Computed maximum zone-centre phonon frequency without LO shift, elastic constant C12, elastic constant C13 and elastic constant C33 of selected crystals that contain vanadium

Calculated values of maximum zone-centre phonon frequency without LO shift, elastic constant C12, elastic constant C13 and elastic constant C33 for 7 crystals that contain vanadium follow. Method: PET-OMat-S. Program: UPET.

```json
[
  {"crystal": "VCo2", "structure": "CdI2 type", "max. phonon at Γ, no LO shift (cm⁻¹)": 255, "C12 (GPa)": 147, "C13 (GPa)": 121, "C33 (GPa)": 338.1},
  {"crystal": "VCo2Pd2Ge", "structure": "P-6m2", "max. phonon at Γ, no LO shift (cm⁻¹)": 257, "C12 (GPa)": 236, "C13 (GPa)": 89, "C33 (GPa)": 286.6},
  {"crystal": "V3Pd3Pt2Ge2", "structure": "P3m1", "max. phonon at Γ, no LO shift (cm⁻¹)": 270, "C12 (GPa)": 121, "C13 (GPa)": 109, "C33 (GPa)": 184.6},
  {"crystal": "VSiGe", "structure": "I4mm", "max. phonon at Γ, no LO shift (cm⁻¹)": 310, "C12 (GPa)": 151, "C13 (GPa)": 85, "C33 (GPa)": 264.1},
  {"crystal": "VFe2N3", "structure": "P-3m1", "max. phonon at Γ, no LO shift (cm⁻¹)": 479, "C12 (GPa)": 99, "C13 (GPa)": 100, "C33 (GPa)": 265.9},
  {"crystal": "VCo2N3", "structure": "P-3m1", "max. phonon at Γ, no LO shift (cm⁻¹)": 527, "C12 (GPa)": 248, "C13 (GPa)": 195, "C33 (GPa)": 343.2},
  {"crystal": "Ca2VBO6", "structure": "R3", "max. phonon at Γ, no LO shift (cm⁻¹)": 1081, "C12 (GPa)": 100, "C13 (GPa)": 28, "C33 (GPa)": 150.0}
]
```

A higher elastic constant C13 mostly goes with a higher elastic constant C33 in this table. V3Pd3Pt2Ge2 has a higher elastic constant C13 than VCo2Pd2Ge (109 GPa against 89 GPa). Its elastic constant C33 is nevertheless lower: 184.6 GPa against 286.6 GPa. Mean elastic constant C13: 135 GPa for the 3 crystals that contain cobalt, 80 GPa for the rest. The highest elastic constant C13 belongs to VCo2N3, at 195 GPa. The lowest elastic constant C13 belongs to Ca2VBO6, at 28 GPa.

Caveat: makeability is not tested here, and some of these crystals exist only on paper.